## Table of maximum shift of a host atom and outward shift of the neighbours for point defects in crystals that contain yttrium

The 7 point defects in crystals that contain yttrium in the table come with their maximum shift of a host atom and outward shift of the neighbours. These are SevenNet-0 results from SevenNet.

| crystal | crystal structure | defect | max. shift of a host atom (Å) | mean outward shift of neighbours (Å) |
|---|---|---|---|---|
| YSc2Al2N5 | R3m | Sc vacancy (site 1 of 2), cell of 39 atoms | 0.158 | 0.144 |
| YNi5 | P6/mmm | Ni vacancy (8-fold site), cell of 35 atoms | 0.061 | -0.048 |
| YTaO4 | P2/c | O vacancy (4-fold site), cell of 23 atoms | 0.147 | -0.020 |
| LuYTa2O8 | C2 | Lu-on-Ta antisite (site 1 of 2), cell of 24 atoms | 0.258 | 0.221 |
| La3YO6 | P3m1 | O vacancy (site 4 of 6), cell of 29 atoms | 0.132 | 0.030 |
| Y2ScInN4 | R3m | Y vacancy (site 1 of 2), cell of 31 atoms | 0.155 | 0.146 |
| Y2BiO2 | I4/mmm | O vacancy, cell of 24 atoms | 0.217 | 0.210 |

The Lu-on-Ta antisite in LuYTa2O8 has the largest maximum shift of a host atom here (0.258 Å). The Ni vacancy in YNi5 has the smallest (0.061 Å). The maximum shift of a host atom tends to follow the outward shift of the neighbours. Higher values of one mostly come with higher values of the other. An example against the trend: the O vacancy in La3YO6 has an outward shift of the neighbours of 0.030 Å, the O vacancy in YTaO4 one of -0.020 Å. The maximum shift of a host atom of the O vacancy in La3YO6 is 0.132 Å, which is smaller than 0.147 Å for the O vacancy in YTaO4. Among the entries, 4 contain oxygen. Their maximum shift of a host atom averages 0.189 Å, while the other crystals average 0.125 Å.